# Crystals of three elements and their volume per atom, minimum direct gap and formation energy

The table below covers 16 crystals of three elements. The volume per atom, minimum direct gap and formation energy in it were calculated with HSE06, using VASP. Keep in mind that the mean atomic mass comes from the formula, not from the calculations.

| crystal | volume per atom (Å³) | mean atomic mass (u) | minimum direct gap (eV) | formation energy (eV/atom) |
|---|---|---|---|---|
| NbCu3Se4 (I-42m) | 22.24 | 75 | 1.249 | -0.50 |
| Li3VO4 (I-42m) | 10.55 | 17 | 5.902 | -2.47 |
| LaAuO2 (Pnnm) | 17.12 | 92 | 3.381 | -2.14 |
| NbTlF8 (Amm2) | 13.97 | 45 | 4.291 | -2.64 |
| Pb2SeS (P4/mmm) | 28.01 | 131 | 0.730 | -0.57 |
| Pb3TeSe2 (P2/m) | 31.11 | 151 | 0.622 | -0.55 |
| Ca4ClF7 (Pm) | 15.86 | 27 | 7.350 | -3.79 |
| NbRuSb (half-Heusler) | 19.10 | 105 | 2.342 | -0.67 |
| Ge4Te3Se (Cm) | 26.54 | 94 | 0.657 | -0.08 |
| Li6NCl3 (P-3m1) | 14.10 | 16 | 3.335 | -1.33 |
| AuIrSe2 (R-3m) | 22.25 | 137 | 2.215 | -0.39 |
| CaWS4 (I4_1/a) | 24.60 | 59 | 1.813 | -0.91 |
| LaAgO2 (P6_3/mmc) | 19.38 | 70 | 4.351 | -2.33 |
| LiTaS3 (R3c) | 18.99 | 57 | 1.727 | -1.04 |
| MgCd2S3 (Immm) | 19.46 | 58 | 1.700 | -0.91 |
| Li2SiTe3 (Imm2) | 29.26 | 71 | 0.924 | -0.61 |

A crystal with a larger minimum direct gap here usually has a smaller volume per atom, though it isn't a strict rule. Against the trend, LaAgO2 has a larger minimum direct gap than Li6NCl3, 4.351 eV against 3.335 eV, and a volume per atom that is larger, 19.38 Å³ against 14.10 Å³. We can write down one more exception with Ca4ClF7 and NbTlF8. The minimum direct gap is larger for Ca4ClF7, 7.350 eV compared with 4.291 eV for NbTlF8. For volume per atom, though, the value of Ca4ClF7, 15.86 Å³, is larger than the value of NbTlF8, 13.97 Å³. Among these crystals, Ca4ClF7 has the largest minimum direct gap, 7.350 eV, while Pb3TeSe2 has the smallest, 0.622 eV. The 3 crystals that contain tellurium have a mean minimum direct gap of 0.734 eV, and the rest have one of 3.107 eV.